# Computed maximum shift of a host atom and density of states near the Fermi level for point defects in crystals that contain molybdenum

The table lists the maximum shift of a host atom and density of states near the Fermi level of 8 point defects in crystals that contain molybdenum. All values were calculated with r2SCAN+D3(BJ)-ATM in the unnamed plane-wave code.

```
crystal     crystal structure                                       defect  max. shift of a host atom (Å)  DOS within 0.4 eV of the Fermi level (states/eV per atom)
TaMoSe2S2               P-6m2            Cu interstitial, cell of 25 atoms                            0.2                                                      0.223
Al8Mo3                   C2/m  Mo vacancy (11-fold site), cell of 32 atoms                            0.2                                                      0.249
NbMoSe2S2                P3m1   S vacancy (next to 3 Mo), cell of 23 atoms                            0.1                                                      0.423
OsMo3                   Pm-3n          Os-on-Mo antisite, cell of 32 atoms                            0.0                                                      0.904
ReMo3S8                  Pmm2   Mo vacancy (site 2 of 3), cell of 23 atoms                            0.1                                                      0.346
Ti3Mo3P4C2              P-3m1            P-on-C antisite, cell of 48 atoms                            0.2                                                      0.407
Mo                        bcc                 Mo vacancy, cell of 31 atoms                            0.0                                                      0.619
TiMoSi2C4                P3m1   Si vacancy (site 2 of 2), cell of 31 atoms                            0.3                                                      0.241
```

Crystals with a higher density of states near the Fermi level mostly have a smaller maximum shift of a host atom. An exception is the P-on-C antisite in Ti3Mo3P4C2. Its density of states near the Fermi level is higher than that of the Mo vacancy in ReMo3S8 (0.407 states/eV per atom against 0.346 states/eV per atom), but its maximum shift of a host atom is larger: 0.2 Å against 0.1 Å. At 0.904 states/eV per atom, the density of states near the Fermi level of the Os-on-Mo antisite in OsMo3 is the highest in the set. The density of states near the Fermi level of the Cu interstitial in TaMoSe2S2 is the lowest, at 0.223 states/eV per atom.